Surface energy, ionisation energy, band gap and electron affinity for a set of films with (11-20) faces

PBE calculations performed in GPAW provide the surface energy, ionisation energy, band gap and electron affinity of the 7 films with (11-20) faces collected here.

| crystal | crystal structure | film | surface energy (J/m²) | ionisation energy (eV) | band gap (eV) | electron affinity (eV) |
|---|---|---|---|---|---|---|
| InCuO2(11-20) | R-3m | 8.4 Å | 0.840 | 4.59 | 0.2 | 4.4 |
| Hg2PBr(11-20) | R3m | 4.3 Å | 0.026 | 5.81 | 2.0 | 3.8 |
| MgHg2SeS2(11-20) | P3m1 | 4.3 Å | 0.140 | 5.93 | 2.2 | 3.8 |
| Al2GaSb2As(11-20) | P3m1 | 4.3 Å | 0.421 | 5.17 | 1.5 | 3.7 |
| ZnS(11-20) | P6_3mc | 5.8 Å | 0.432 | 6.19 | 2.6 | 3.6 |
| AlAgTe2(11-20) | R-3m | 4.1 Å | -0.001 | 5.58 | 2.2 | 3.4 |
| KCaCO3F(11-20) | P-6m2 | 12.9 Å | 0.422 | 5.70 | 3.9 | 1.8 |

With 3.9 eV, KCaCO3F(11-20) has the largest band gap of all entries, whereas the band gap of InCuO2(11-20), 0.2 eV, is the smallest. A larger band gap is, for most entries, accompanied by a smaller electron affinity. The trend does not hold for MgHg2SeS2(11-20) and Al2GaSb2As(11-20). Although the band gap of MgHg2SeS2(11-20), 2.2 eV, is larger than that of Al2GaSb2As(11-20), 1.5 eV, the electron affinity of MgHg2SeS2(11-20) (3.8 eV) is larger than that of Al2GaSb2As(11-20) (3.7 eV).